## Computed ionisation energy, electron affinity and minimum direct gap for films that contain sulfur

We calculate the ionisation energy, electron affinity and minimum direct gap of 12 films that contain sulfur with PBE+D3(BJ), using CP2K, and collect the results in the table below. The calculations start from structures relaxed with PBE.

| crystal | crystal structure | film | ionisation energy (eV) | electron affinity (eV) | minimum direct gap (eV) |
|---|---|---|---|---|---|
| ZnHgS2(11-20) | R3m | 4.0 Å | 5.992 | 4.1 | 1.88 |
| CsGaS2(001) | C2/c | 13.8 Å | 5.209 | 2.6 | 2.63 |
| AgGaS2(110) | I-42d | 6.1 Å | 6.047 | 4.1 | 1.96 |
| In4CdAs4S(11-20) | R3m | 4.3 Å | 5.226 | 3.7 | 1.57 |
| Zn5TeSe2S2(100) | I-4m2 | 4.0 Å | 5.223 | 3.4 | 1.79 |
| Ba2S3(110) | I4_1md | 8.6 Å | 4.161 | 2.0 | 2.15 |
| SrS(110) | rock salt | 12.9 Å | 4.114 | 1.9 | 2.18 |
| Cs2TeC2SN2(100) | – | 8 Å, Te at the surface | 5.062 | 1.5 | 3.58 |
| CuInS2(11-20) | P3m1 | 5.9 Å | 5.031 | 4.6 | 0.49 |
| La4S5O(010) | Cm | 4.3 Å | 5.070 | 2.7 | 2.48 |
| Cs2SeC2SN2(100) | – | 8 Å, Se at the surface | 5.274 | 1.5 | 3.86 |
| Ga2CS(11-20) | R3m | 3.5 Å | 5.447 | 3.9 | 1.81 |

- Crystals that contain caesium, 3 in number, reach a mean electron affinity of 1.9 eV, while the others reach 3.4 eV.
- The minimum direct gap mostly decreases as the electron affinity increases: a larger electron affinity usually comes with a smaller minimum direct gap.
- The tendency does not hold for AgGaS2(110) and Zn5TeSe2S2(100). With an electron affinity of 4.1 eV, AgGaS2(110) exceeds Zn5TeSe2S2(100) (3.4 eV) in this respect, but its minimum direct gap of 1.96 eV is larger than that of Zn5TeSe2S2(100), which is 1.79 eV.